### A table of mean nearest-neighbour distances for crystals of three elements

Consider the 10 crystals of three elements in the table below, whose mean nearest-neighbour distances have been obtained from rev-vdW-DF2 calculations run in VASP. The mean atomic mass is simply obtained from the formula of each crystal, not from the calculations.

```
crystal   structure  mean nearest-neighbour distance (Å)  mean atomic mass (u)
Sb4Te5Se       P2/m                               3.0274                 120.4
BiSBr          Pnma                               2.7781                 107.0
GeSb4S4       P-3m1                               2.7564                  76.4
ZnSnSe2       P-6m2                               2.5760                  85.5
MoSn3S8          Pm                               2.4984                  59.0
Ge2PbC         P3m1                               2.2482                  91.1
Cd3Sn5O8       Fmm2                               2.1927                  66.2
Ge2PbC3        P3m1                               1.9627                  64.7
AlBN2          C2/m                               1.5376                  16.5
AlH2N          P3m1                               1.3268                  10.8
```

The mean nearest-neighbour distance is largest for Sb4Te5Se, at 3.0274 Å, and smallest for AlH2N, at 1.3268 Å. The mean atomic mass and the mean nearest-neighbour distance tend to rise together: where the mean atomic mass is higher, the mean nearest-neighbour distance is usually larger too. Ge2PbC and GeSb4S4 go against this tendency. Ge2PbC has the higher mean atomic mass (91.1 u against 76.4 u), yet its mean nearest-neighbour distance is smaller: 2.2482 Å against 2.7564 Å.